Mean nearest-neighbour distance and maximum zone-centre phonon frequency without LO shift in a set of crystals of space group R3m

The values in the following table are mean nearest-neighbour distance and maximum zone-centre phonon frequency without LO shift for 17 crystals of space group R3m, all computed with GFN1-xTB in tblite.

```
crystal      mean nearest-neighbour distance (Å)  max. phonon at Γ, no LO shift (cm⁻¹)
B5As2P3                                    1.993                                 765.2
In3BAs2P2                                  2.379                                 622.1
Al2InBAs4                                  2.294                                 598.5
Ga4BAs5                                    2.363                                 587.5
In5B2As3P4                                 2.360                                 583.7
Al3In2As4N                                 2.343                                 532.9
WS2                                        2.417                                 444.9
Si5Ge2Pb                                   2.459                                 443.1
Si6SnPb                                    2.483                                 440.2
Al5As3P2                                   2.391                                 428.0
Al5As2P3                                   2.396                                 425.8
Al5In2P7                                   2.419                                 407.5
Si4GeSn3                                   2.520                                 381.6
Si2GeSn                                    2.471                                 379.8
Si3Ge3Sn4                                  2.545                                 363.5
In4SbAsP2                                  2.613                                 330.0
Ga2In2SbAs3                                2.539                                 246.5
```

The largest mean nearest-neighbour distance in the table belongs to In4SbAsP2 (2.613 Å), the smallest to B5As2P3 (1.993 Å). On the whole, the maximum zone-centre phonon frequency without LO shift falls as the mean nearest-neighbour distance rises: where the mean nearest-neighbour distance is larger, the maximum zone-centre phonon frequency without LO shift is mostly lower. In3BAs2P2 and Al3In2As4N go against this tendency. In3BAs2P2 has the larger mean nearest-neighbour distance (2.379 Å against 2.343 Å), yet its maximum zone-centre phonon frequency without LO shift is higher (622.1 cm⁻¹ against 532.9 cm⁻¹).